Formation energies of crystals that contain antimony

I ran PBE+D3(BJ) calculations in ABINIT 10.8.3 for 12 crystals that contain antimony, and the table gives the resulting formation energies. The mean atomic mass was not a result of the calculations but followed from the formula.

\begin{tabular}{lrrr}
\hline
crystal & structure & formation energy (eV/atom) & mean atomic mass (u) \\
\hline
SbP2 & P2\_1/m & 0.141 & 61 \\
Sb4Te2SeS3 & Pm & -0.275 & 92 \\
Sb6Te5Se & P3m1 & -0.133 & 121 \\
SnBi2Sb2Te7 & P-3m1 & -0.204 & 139 \\
Bi4Sb4Te11Se & Pm & -0.185 & 140 \\
Bi2Sb2Te3Se3 & Pm & -0.245 & 128 \\
SiPbSb2 & R3m & 0.297 & 120 \\
SbAsTe2Se & R3m & -0.122 & 106 \\
BiSb5Te5Se & P3m1 & -0.135 & 128 \\
Bi3SbSe6 & R3m & -0.366 & 122 \\
Sb4Te2Se3S & Pm & -0.247 & 101 \\
Bi4Sb4TeSe11 & Pm & -0.326 & 116 \\
\hline
\end{tabular}

I could not see any clear link between the formation energy and the mean atomic mass in these results. In terms of formation energy, SiPbSb2 was at the top with 0.297 eV/atom and Bi3SbSe6 at the bottom with -0.366 eV/atom. The 9 crystals that contain selenium had a mean formation energy of -0.226 eV/atom, against 0.078 eV/atom for the rest.